This table gives calculated density, formation energy and volume per atom of 10 crystals of space group Fmm2. The calculations were done with PBE in GPAW.

| crystal | density (g/cm³) | formation energy (eV/atom) | volume per atom (Å³) |
|---|---|---|---|
| Fe2NiRuB2 | 8.39 | -0.1805 | 9.7 |
| Fe2NiPdB2 | 8.38 | -0.1214 | 9.9 |
| WSiGe | 10.82 | -0.1072 | 14.6 |
| W3Si2Ge4 | 11.16 | -0.0452 | 14.8 |
| TiTaAl9Mo | 5.02 | -0.3502 | 15.6 |
| Al3InCu2 | 5.48 | -0.0684 | 16.3 |
| Nb2Si2Ge3C | 5.52 | 0.2702 | 17.8 |
| K2Au2I3Cl3 | 4.19 | -0.8916 | 38.0 |
| Cs2Au2I3Cl3 | 4.84 | -0.9759 | 39.3 |
| Cs2AgAuI3Cl3 | 4.47 | -0.9777 | 39.3 |

A higher density tends to come with a smaller volume per atom. W3Si2Ge4 and Fe2NiRuB2 go against this. W3Si2Ge4 has the higher density (11.16 g/cm³ against 8.39 g/cm³), yet its volume per atom, 14.8 Å³, is larger than that of Fe2NiRuB2, 9.7 Å³. Although the atoms of W3Si2Ge4 take up more room than those of Fe2NiRuB2, W3Si2Ge4 is denser. The reason is its higher mean atomic mass, 100 u compared with 49 u. Density is mean atomic mass divided by volume per atom, so the heavier atoms outweigh the larger volume. The tendency likewise fails for Nb2Si2Ge3C and TiTaAl9Mo. With 5.52 g/cm³ against 5.02 g/cm³, Nb2Si2Ge3C has the higher density, while its volume per atom (17.8 Å³) is larger than that of TiTaAl9Mo (15.6 Å³). Density is mean atomic mass over volume per atom. For Nb2Si2Ge3C, the mean atomic mass is 59 u, against 47 u for TiTaAl9Mo. This is why Nb2Si2Ge3C is the denser of the two, even though its atoms take up more room. Splitting the table by whether the crystals contain chlorine gives a mean volume per atom of 38.9 Å³ for those 3 and 14.1 Å³ for the others.